For 7 crystals that contain iron, the maximum atomic spin moment, density and volume per atom were calculated with r2SCAN+rVV10 using VASP, and the results are gathered in the following table. Unlike the other columns, the mean atomic mass is not calculated but simply follows from the formula of each crystal.

| crystal | structure | max. spin moment of an atom (μB) | density (g/cm³) | volume per atom (Å³) | mean atomic mass (u) |
|---|---|---|---|---|---|
| FePt | P4/mmm | 3.322 | 15.1 | 13.837 | 125.5 |
| BiFeO3 | R3m | 3.951 | 8.2 | 12.661 | 62.6 |
| FeBiTe3 | cubic perovskite | 2.786 | 7.8 | 27.461 | 129.5 |
| Ba2NbFeO6 | P4/mmm | 4.001 | 6.5 | 13.314 | 51.9 |
| FeI2 | CdI2 type | 3.506 | 5.5 | 31.100 | 103.2 |
| ScFeO3 | P4mm | 3.923 | 4.1 | 11.914 | 29.8 |
| FeH2O2 | P-3m1 | 3.675 | 3.7 | 8.025 | 18.0 |

On the whole, crystals with a higher mean atomic mass tend to have a smaller maximum atomic spin moment, although the tendency is not without exceptions. The comparison between BiFeO3 and FeH2O2 does not fit this picture. The mean atomic mass of BiFeO3 is 62.6 u, higher than the 18.0 u of FeH2O2, but the maximum atomic spin moment of BiFeO3 is larger, at 3.951 μB compared with 3.675 μB. Within this set, Ba2NbFeO6 has the largest maximum atomic spin moment, at 4.001 μB, whereas FeBiTe3 has the smallest maximum atomic spin moment, at 2.786 μB.